This table lists the densities of states near the Fermi level of 6 crystals that contain titanium, as calculated with WC in ABINIT. Structures used here come from an earlier relaxation with r2SCAN. The mean atomic mass is not a calculated result but follows from the formula.

| crystal | mean atomic mass (u) | DOS within 0.2 eV of the Fermi level (states/eV per atom) |
|---|---|---|
| BaTiS3 (cubic perovskite) | 56.3 | 0.266 |
| TiVC2 (R-3m) | 30.7 | 0.418 |
| TiAl (P3m1) | 37.4 | 0.882 |
| TiMoN2 (P6_3/mmc) | 43.0 | 0.433 |
| BaTiSe3 (cubic perovskite) | 84.4 | 0.381 |
| TiMoS3 (P2_1/m) | 48.0 | 0.379 |

Where the density of states near the Fermi level is higher, the mean atomic mass tends to be lower. Not every pair follows this. For TiAl, the density of states near the Fermi level is higher than for TiVC2 (0.882 states/eV per atom against 0.418 states/eV per atom), but the mean atomic mass is higher (37.4 u against 30.7 u). The highest density of states near the Fermi level in the table belongs to TiAl (0.882 states/eV per atom), the lowest to BaTiS3 (0.266 states/eV per atom). For BaTiSe3, density of states near the Fermi level is 0.381 states/eV per atom and mean atomic mass is 84.4 u. For TiMoS3, density of states near the Fermi level is nearly the same at 0.379 states/eV per atom, while mean atomic mass is clearly different at 48.0 u.